For 11 crystals of three elements, the volume per atom, minimum direct gap, effective electron mass and density were calculated in the unnamed plane-wave code with LDA, and the table collects the results.

<table>
<tr><th>crystal</th><th>volume per atom (Å³)</th><th>minimum direct gap (eV)</th><th>electron mass (mₑ)</th><th>density (g/cm³)</th></tr>
<tr><td>MgCN2 (R-3m)</td><td>10.44</td><td>4.484</td><td>0.923</td><td>2.56</td></tr>
<tr><td>AlGa2P3 (P3m1)</td><td>19.74</td><td>1.430</td><td>0.367</td><td>3.64</td></tr>
<tr><td>SnPbO3 (cubic perovskite)</td><td>13.13</td><td>2.825</td><td>0.258</td><td>9.46</td></tr>
<tr><td>GaAlSb2 (Cm)</td><td>28.05</td><td>0.399</td><td>0.069</td><td>5.04</td></tr>
<tr><td>AlGa3P4 (P-43m)</td><td>19.71</td><td>1.461</td><td>0.311</td><td>3.79</td></tr>
<tr><td>HfSi5N8 (I-4)</td><td>10.25</td><td>3.469</td><td>0.874</td><td>4.98</td></tr>
<tr><td>InAlN2 (P-3m1)</td><td>12.21</td><td>1.654</td><td>0.208</td><td>5.77</td></tr>
<tr><td>GaInN2 (P-3m1)</td><td>12.68</td><td>0.931</td><td>0.102</td><td>6.96</td></tr>
<tr><td>ScGaO3 (P6_3/mmc)</td><td>10.63</td><td>3.215</td><td>0.392</td><td>5.08</td></tr>
<tr><td>Al3As2P (P3m1)</td><td>21.52</td><td>2.194</td><td>0.316</td><td>3.37</td></tr>
<tr><td>ZnBe5O6 (Cm)</td><td>7.37</td><td>4.594</td><td>0.575</td><td>3.87</td></tr>
</table>

The effective electron mass ranged from 0.069 mₑ for GaAlSb2 to 0.923 mₑ for MgCN2. Where the minimum direct gap was larger, the effective electron mass was usually larger too. SnPbO3 and AlGa2P3 went against this. SnPbO3 had the larger minimum direct gap, 2.825 eV against 1.430 eV, but its effective electron mass, 0.258 mₑ, was smaller than the 0.367 mₑ of AlGa2P3. The mean effective electron mass was 0.248 mₑ for the 5 crystals that contain gallium, against 0.526 mₑ for the rest.